## Computed band gap and volume per atom of crystals of four elements

I computed band gap and volume per atom for 17 crystals of four elements with LDA, using CP2K. The results are in the table. LDA tends to give band gaps below the measured values.

```
crystal       structure  band gap (eV)  volume per atom (Å³)
ZrTiAl4O10         Amm2          3.161                  10.3
AlGa2As2P            C2          1.247                  21.4
Al3GaAs2P2         Fmm2          1.230                  21.1
Al2GaInP4            P1          1.165                  21.1
Y2MgP2Br2           R3m          0.972                  27.2
MgZnHgS3           P3m1          0.730                  21.9
Ga3InAsP3            Cm          0.718                  21.6
CaMg2BiAs          P3m1          0.621                  25.5
GaB3AsN3             Cm          0.413                  11.7
Al2In5As5P2         R3m          0.189                  25.3
CdHg4Te4S            Cm          0.000                  31.8
Hg4Te2SeS         P-42m          0.000                  30.0
CdHgTeS             R3m          0.000                  28.9
Si2Ge2Sn3Pb        Fmm2          0.000                  26.8
AlSb2PTe5          P3m1          0.000                  27.6
Mg4SbI2N          I-4m2          0.000                  23.3
Ge3Sb2Te3Se3       C2/m          0.000                  26.1
```

I split the table: 5 crystals contain tellurium, with a mean band gap of 0.000 eV. The rest have a mean of 0.871 eV. Where the volume per atom is larger, the band gap is mostly smaller.

Compare Y2MgP2Br2 and Mg4SbI2N. The volume per atom of Y2MgP2Br2 is larger (27.2 Å³ against 23.3 Å³), but its band gap, 0.972 eV, is larger than that of Mg4SbI2N, 0.000 eV. I also find AlGa2As2P and GaB3AsN3 out of line. With 21.4 Å³ for AlGa2As2P and 11.7 Å³ for GaB3AsN3, AlGa2As2P has the larger volume per atom. Its band gap, 1.247 eV, is still larger than that of GaB3AsN3, 0.413 eV.